Table of volume per atom, formation energy and net spin moment per atom outside the frozen 4f shells for crystals of three elements

For each of 7 crystals of three elements, the table gives volume per atom, formation energy and net spin moment per atom outside the frozen 4f shells. Values are results of PBE calculations carried out with VASP.

| crystal | structure | volume per atom (Å³) | formation energy (eV/atom) | net moment per atom, without frozen 4f (μB) |
|---|---|---|---|---|
| TmFe2Ni | P6_3/mmc | 14.7 | -0.19 | 1.1 |
| Er2Co17B3 | R-3m | 11.8 | -0.08 | 1.0 |
| Tm2Co12As7 | P-6 | 13.3 | -0.46 | 0.3 |
| TmCoP | Pnma | 15.3 | -1.05 | 0.2 |
| SmCo2Sn4 | Cmcm | 20.8 | -0.32 | 0.1 |
| Er2Mn2Ge3 | Cmcm | 18.2 | -0.50 | 0.0 |
| Nd2InCo2 | Pbam | 21.7 | -0.20 | 0.0 |

A larger volume per atom mostly goes with a smaller net spin moment per atom outside the frozen 4f shells in this set. A counterexample is TmFe2Ni against Er2Co17B3: its volume per atom is larger (14.7 Å³ against 11.8 Å³), but its net spin moment per atom outside the frozen 4f shells of 1.1 μB is larger than the 1.0 μB of Er2Co17B3.